For 6 lead-doped crystals that contain nitrogen, the substitution energy and density of states near the Fermi level were computed at the PBE level with GPAW 26.7.0. The table gives the results.

```
crystal   crystal structure                      defect  substitution energy (eV)  DOS within 0.4 eV of the Fermi level (states/eV per atom)
HfTi2CN2             I4/mmm  Pb-doped, cell of 30 atoms                       7.5                                                       0.37
Ta2WMoN4              P-6m2  Pb-doped, cell of 32 atoms                       6.5                                                       0.40
Ti5C2N3                C2/m  Pb-doped, cell of 30 atoms                       9.1                                                       0.37
Ti5SnN6                C2/m  Pb-doped, cell of 24 atoms                       6.6                                                       0.39
NbMoN2             P6_3/mmc  Pb-doped, cell of 32 atoms                       5.5                                                       0.32
TiN               rock salt  Pb-doped, cell of 32 atoms                       8.8                                                       0.39
```

The substitution energy is highest for Pb-doped Ti5C2N3 at 9.1 eV and lowest for Pb-doped NbMoN2 at 5.5 eV. Sorting the crystals by density of states near the Fermi level gives no recognizable pattern in the substitution energy.

The pure elements serve as the source and sink of atoms for the defect energies, and the defects carry no charge.